### Point defects in crystals that contain zinc: outward shift of the neighbours, gap between filled and empty levels and maximum shift of a host atom

Using the unnamed code with PBEsol, we calculated the outward shift of the neighbours, gap between filled and empty levels and maximum shift of a host atom for 15 point defects in crystals that contain zinc. The table shows what came out.

<table>
<tr><th>crystal</th><th>crystal structure</th><th>defect</th><th>mean outward shift of neighbours (Å)</th><th>gap between filled and empty levels (eV)</th><th>max. shift of a host atom (Å)</th></tr>
<tr><td>ZnH2O2</td><td>–</td><td>H vacancy, sheet, cell of 34 atoms</td><td>0.109</td><td>0.00</td><td>0.1</td></tr>
<tr><td>ZnCd2TeSe2</td><td>Cm</td><td>Cd vacancy (site 4 of 4), cell of 35 atoms</td><td>-0.253</td><td>0.00</td><td>0.3</td></tr>
<tr><td>BaZnAsF</td><td>P4/nmm</td><td>As vacancy, cell of 31 atoms</td><td>-0.152</td><td>0.00</td><td>0.2</td></tr>
<tr><td>ZnGeSb2</td><td>I-42d</td><td>Zn vacancy, cell of 31 atoms</td><td>-0.344</td><td>0.00</td><td>0.4</td></tr>
<tr><td>MgZn6Te2Se5</td><td>R3m</td><td>Te vacancy (next to 4 Zn), cell of 41 atoms</td><td>-0.416</td><td>0.19</td><td>0.7</td></tr>
<tr><td>Zn2HgTe2Se</td><td>Cm</td><td>Hg-on-Se antisite, +4.5% biaxial strain in the (10-10) plane, cell of 24 atoms</td><td>0.133</td><td>0.26</td><td>0.4</td></tr>
<tr><td>MgZnTe2</td><td>R3m</td><td>Te-on-Zn antisite (site 2 of 2), cell of 32 atoms</td><td>0.260</td><td>0.43</td><td>0.4</td></tr>
<tr><td>Zn3Cd4SeS6</td><td>R3m</td><td>S vacancy (site 5 of 6), cell of 41 atoms</td><td>-0.152</td><td>0.69</td><td>0.7</td></tr>
<tr><td>ZnCd5Hg2Se8</td><td>Cm</td><td>Se vacancy (site 2 of 8), cell of 31 atoms</td><td>-0.238</td><td>1.00</td><td>1.2</td></tr>
<tr><td>Zn6Se5S</td><td>P3m1</td><td>Se vacancy (site 1 of 5), cell of 47 atoms</td><td>-0.275</td><td>1.19</td><td>0.7</td></tr>
<tr><td>ZnBe2Cd3Te6</td><td>P1</td><td>Te vacancy (site 4 of 6), cell of 35 atoms</td><td>-0.018</td><td>1.53</td><td>1.3</td></tr>
<tr><td>ZnCd3S4</td><td>P-42m</td><td>S vacancy, −0.5% biaxial strain in the (001) plane, cell of 31 atoms</td><td>-0.260</td><td>1.88</td><td>0.6</td></tr>
<tr><td>ScZnAlO4</td><td>R3m</td><td>O vacancy (next to 3 Sc and 1 Zn), −3% biaxial strain in the (0001) plane, cell of 27 atoms</td><td>-0.084</td><td>2.06</td><td>0.4</td></tr>
<tr><td>Mg2Zn3S5</td><td>R3m</td><td>Mg-on-Zn antisite (site 3 of 3), cell of 30 atoms</td><td>0.090</td><td>2.44</td><td>0.1</td></tr>
<tr><td>ZnCdSi2O6</td><td>R3</td><td>Cd-on-Zn antisite, cell of 40 atoms</td><td>0.093</td><td>2.97</td><td>0.1</td></tr>
</table>

The 3 crystals that contain oxygen have a mean gap between filled and empty levels of 1.68 eV, the others one of 0.80 eV. The gap between filled and empty levels does not follow the outward shift of the neighbours in any obvious direction for this set.